### Table of band gap on the k-point mesh and maximum atomic spin moment for crystals that contain oxygen

The table lists band gap on the k-point mesh and maximum atomic spin moment for 11 crystals that contain oxygen, calculated with r2SCAN in VASP 6.6.1. The crystal structures had been relaxed with PBE+U before these calculations. A gap below 0.1 eV counts as zero. The mean atomic mass is fixed by the chemical formula rather than computed.

```json
[
  {"crystal": "LaVAgO4 (P4/nmm)", "mean atomic mass (u)": 51.7, "gap on the k-point mesh (eV)": 0.00, "max. spin moment of an atom (μB)": 0.92},
  {"crystal": "RbTaV3O9 (Pmn2_1)", "mean atomic mass (u)": 40.2, "gap on the k-point mesh (eV)": 0.37, "max. spin moment of an atom (μB)": 1.10},
  {"crystal": "Li3VNi3O8 (R-3m)", "mean atomic mass (u)": 25.1, "gap on the k-point mesh (eV)": 0.00, "max. spin moment of an atom (μB)": 1.23},
  {"crystal": "SrCr2Ni2O8 (P1)", "mean atomic mass (u)": 33.6, "gap on the k-point mesh (eV)": 0.00, "max. spin moment of an atom (μB)": 1.63},
  {"crystal": "Ba2CoMoO6 (Fm-3m)", "mean atomic mass (u)": 52.6, "gap on the k-point mesh (eV)": 0.00, "max. spin moment of an atom (μB)": 2.70},
  {"crystal": "MnAsO4F (Pnma)", "mean atomic mass (u)": 30.4, "gap on the k-point mesh (eV)": 0.14, "max. spin moment of an atom (μB)": 2.84},
  {"crystal": "CaCr4CdO8 (Pmmn)", "mean atomic mass (u)": 34.9, "gap on the k-point mesh (eV)": 2.17, "max. spin moment of an atom (μB)": 2.85},
  {"crystal": "Rb3CoO3 (P2_1/c)", "mean atomic mass (u)": 51.9, "gap on the k-point mesh (eV)": 1.00, "max. spin moment of an atom (μB)": 2.86},
  {"crystal": "Rb4MnNi2O6 (C2/m)", "mean atomic mass (u)": 46.9, "gap on the k-point mesh (eV)": 0.15, "max. spin moment of an atom (μB)": 3.59},
  {"crystal": "LiMn4TlO10 (Pm)", "mean atomic mass (u)": 36.9, "gap on the k-point mesh (eV)": 0.13, "max. spin moment of an atom (μB)": 3.62},
  {"crystal": "Ca2Mn2CuO5 (Cmmm)", "mean atomic mass (u)": 33.4, "gap on the k-point mesh (eV)": 0.00, "max. spin moment of an atom (μB)": 4.18}
]
```

Sorting the crystals by band gap on the k-point mesh leaves the maximum atomic spin moments without a clear trend. Of the crystals in the table, 3 contain vanadium. Their mean maximum atomic spin moment is 1.08 μB, and that of the others is 3.03 μB.